### Point defects in crystals that contain molybdenum: change in volume per atom and distance to the site's neighbours

For 14 point defects in crystals that contain molybdenum we calculated the change in volume per atom and distance to the site's neighbours with rev-vdW-DF2 in VASP 6.6.1, and the table collects those values.

| crystal | crystal structure | defect | change in volume (%) | mean distance to neighbours (Å) |
|---|---|---|---|---|
| HfMoTeSe3 | P3m1 | V-doped, cell of 24 atoms | -0.569 | 2.534 |
| W3MoSe7S | P3m1 | 11.1% Bi | 3.594 | 2.784 |
| Ti2WMoTe8 | P3m1 | I-doped, cell of 36 atoms | 0.560 | 2.819 |
| NbMoTe2Se2 | P-6m2 | Bi-doped, cell of 24 atoms | -0.184 | 2.917 |
| TiMoTe2Se2 | P3m1 | 25% I | 0.288 | 2.839 |
| MoTe2 | P6_3/mmc | Bi-doped, −2% biaxial strain in the (0001) plane, cell of 24 atoms | 4.398 | 3.043 |
| MoPI | P6_3mc | S-doped, cell of 24 atoms | -1.560 | 2.419 |
| MoTeSe | P-6m2 | 25% As, −0.75% biaxial strain in the (0001) plane | -1.415 | 2.565 |
| VMo3SeS7 | P3m1 | 11.1% Cr | -0.876 | 2.329 |
| Mo4Te7Se | Pm | 12.5% Al | 0.492 | 2.864 |
| Hf2Mo2Te3Se5 | P3m1 | 6.67% I | 1.274 | 2.792 |
| MoSeS | P-6m2 | As-doped, +2% biaxial strain in the (0001) plane, cell of 24 atoms | -1.294 | 2.526 |
| Mo2Te3S | P3m1 | 8.33% Sb | -0.912 | 2.776 |
| WMoTe2S2 | P-6m2 | Nb-doped, cell of 24 atoms | 0.199 | 2.751 |

The change in volume per atom spans from -1.560 % for S-doped MoPI up to 4.398 % for Bi-doped MoTe2. A crystal with a larger change in volume per atom here usually also has a larger distance to the site's neighbours, though it isn't a strict rule. Not every crystal fits, though. W3MoSe7S with 11.1% Bi has a change in volume per atom of 3.594 % against -0.184 % for Bi-doped NbMoTe2Se2, but its distance to the site's neighbours, at 2.784 Å, is smaller than the 2.917 Å of Bi-doped NbMoTe2Se2. Likewise for VMo3SeS7 with 11.1% Cr and MoTeSe with 25% As: VMo3SeS7 with 11.1% Cr comes with the larger change in volume per atom (-0.876 % versus -1.415 %), and still the distance to the site's neighbours of VMo3SeS7 with 11.1% Cr is smaller than that of MoTeSe with 25% As, 2.329 Å as opposed to 2.565 Å.